The table lists volume per atom and formation energy for 11 crystals that contain cadmium. All values are calculated with PET-OMAD-S in UPET.

| crystal | structure | volume per atom (Å³) | formation energy (eV/atom) |
|---|---|---|---|
| CdS | P3_121 | 21.887 | −0.55 |
| Zn2CdSeS2 | Imm2 | 21.948 | −0.71 |
| Zn3Cd3Se2S4 | P3m1 | 22.951 | −0.66 |
| BeCd2HgSe4 | Pm | 25.008 | −0.50 |
| ZnCd2HgSe2S2 | R3m | 25.083 | −0.52 |
| Cd3BiP | Pmm2 | 27.060 | 0.10 |
| KCdSb | P4/nmm | 30.986 | −0.40 |
| Cd3Te2Se | Cm | 32.090 | −0.43 |
| Cd2SbCl | R3m | 32.352 | −0.26 |
| Zn2CdHg7Te10 | P1 | 33.144 | −0.21 |
| Ba3Zn2Cd | P-3m1 | 33.322 | −0.16 |

Cd3BiP tops the table in formation energy with 0.10 eV/atom, and Zn2CdSeS2 comes last with −0.71 eV/atom. On the whole, the higher the formation energy, the larger the volume per atom. An exception is Cd3BiP: its formation energy is higher than that of Cd2SbCl (0.10 eV/atom against −0.26 eV/atom), yet its volume per atom is smaller (27.060 Å³ against 32.352 Å³). The 4 crystals that contain sulfur have a mean formation energy of −0.61 eV/atom, the others −0.27 eV/atom.

These calculations do not show whether all of these crystals can be made. Some exist only on paper.